# Table of maximum atomic spin moment and band gap on the k-point mesh for crystals that contain magnesium

We now look at 14 crystals that contain magnesium. Their maximum atomic spin moment and band gap on the k-point mesh, as given below, come from r2SCAN calculations carried out in VASP 6.6.1. The crystal structures used here had been relaxed beforehand with PBE+U. Zero stands for any gap under 0.1 eV. The mean atomic mass is simply worked out from the formula, so it is not a result of the calculations.

| crystal | max. spin moment of an atom (μB) | gap on the k-point mesh (eV) | mean atomic mass (u) |
|---|---|---|---|
| Mg2Nb2Fe2O9 (P-3c1) | 3.7 | 0.00 | 33 |
| Mg3Mn3CrO8 (C2/m) | 4.4 | 0.00 | 28 |
| MgMnB3O7 (Cmme) | 3.8 | 0.24 | 19 |
| MgFeGeO4 (Pnma) | 3.6 | 0.37 | 31 |
| Na3MgCo2F9 (P4/mmm) | 2.8 | 0.75 | 25 |
| Mg3Mn2O7 (Cmc2_1) | 2.9 | 1.27 | 25 |
| MgMnGeO5 (C2/c) | 2.9 | 1.31 | 29 |
| Mg2V2CuO8 (P2_1/c) | 0.6 | 1.40 | 26 |
| Rb2MgCoF6 (P4/mmm) | 2.7 | 1.44 | 37 |
| Mg3MnNi3O8 (R-3m) | 2.9 | 1.95 | 29 |
| Mg2CoF6 (P-31c) | 2.8 | 2.03 | 25 |
| MgHfNiO4 (P4_122) | 1.7 | 2.77 | 46 |
| MgCrB3O7 (Cmme) | 2.9 | 3.07 | 18 |
| Rb3MgNi2F9 (P6_3/mmc) | 1.8 | 3.30 | 38 |

The 3 crystals that contain nickel have a mean band gap on the k-point mesh of 2.67 eV, while the others have a mean of 1.08 eV. Crystals with a larger band gap on the k-point mesh mostly have a smaller maximum atomic spin moment, although this is a tendency rather than a strict rule. Not every pair follows this. Although MgCrB3O7 has a larger band gap on the k-point mesh than Mg2V2CuO8 (3.07 eV against 1.40 eV), its maximum atomic spin moment is larger (2.9 μB against 0.6 μB).